**Calculated work function, density of states near the Fermi level and mean nearest-neighbour distance for films with (101) faces that contain germanium**

What follows is a table of work function, density of states near the Fermi level and mean nearest-neighbour distance for 6 films with (101) faces that contain germanium, all of it calculated with PBEsol in the unnamed plane-wave code.

\begin{tabular}{lrrrrr}
\hline
crystal & crystal structure & film & work function (eV) & DOS within 0.2 eV of the Fermi level (states/eV per atom) & mean nearest-neighbour distance (Å) \\
\hline
W2SiGe3(101) & – & 12 Å, Si at the surface & 5.1 & 0.43 & 2.6280 \\
WGe2(101) & – & 12 Å, Ge at the surface & 4.8 & 0.40 & 2.6399 \\
W2Ge3As(101) & – & 12 Å, As at the surface & 4.8 & 0.32 & 2.6356 \\
AlW2Ge3(101) & – & 12 Å, Al at the surface & 4.4 & 0.56 & 2.6116 \\
VMo4Si2Ge(101) & I4/mcm & 6.5 Å & 4.4 & 0.82 & 2.5158 \\
Th3Ge2(101) & P4/mbm & 3.6 Å & 3.5 & 1.46 & 2.8967 \\
\hline
\end{tabular}

As a rule of thumb, the work function and the density of states near the Fermi level pull in opposite directions here: where the work function is larger, the density of states near the Fermi level tends to be lower. The rule does not hold for W2SiGe3(101) compared with W2Ge3As(101). Its work function is larger (5.1 eV versus 4.8 eV), but its density of states near the Fermi level is higher (0.43 states/eV per atom versus 0.32 states/eV per atom).